### Maximum atomic spin moments for a set of crystals that contain vanadium

Here we look at 14 crystals that contain vanadium. Their maximum atomic spin moments were calculated in SIESTA with vdW-DF-C09, and the table below shows the results. All calculations start from structures that were relaxed with PBE in a previous step. The column with the mean atomic mass is derived from the formula and does not come from the calculations.

```
crystal,mean atomic mass (u),max. spin moment of an atom (μB)
VNiSi (P-62m),45.9,0.527
VRuSi (P-62m),60.0,0.584
Sr2VSbO6 (Pm),44.4,0.655
NaLaVO4 (I4mm),39.5,0.663
VIr3O8 (Cmmm),63.0,0.724
HfV2O6 (C222),41.8,0.919
VPtSi (P-62m),91.4,1.067
VPdSi (P-62m),61.8,1.088
VIrSi (P-62m),90.4,1.154
NbVO4 (Cmmm),34.6,1.562
V2In2S3O3 (C2),47.6,1.776
Nb3VO8 (Cmmm),38.1,1.923
CsVAs2Te7 (C2),111.5,2.032
Ta3VO8 (Cmmm),60.1,2.218
```

The maximum atomic spin moment is largest for Ta3VO8, at 2.218 μB, and smallest for VNiSi, at 0.527 μB. The maximum atomic spin moment and the mean atomic mass do not appear to be related in any clear way for these crystals. The series VNiSi 0.527 μB, VPdSi 1.088 μB, VPtSi 1.067 μB shows that moving one element down its group does not shift the maximum atomic spin moment consistently in one direction.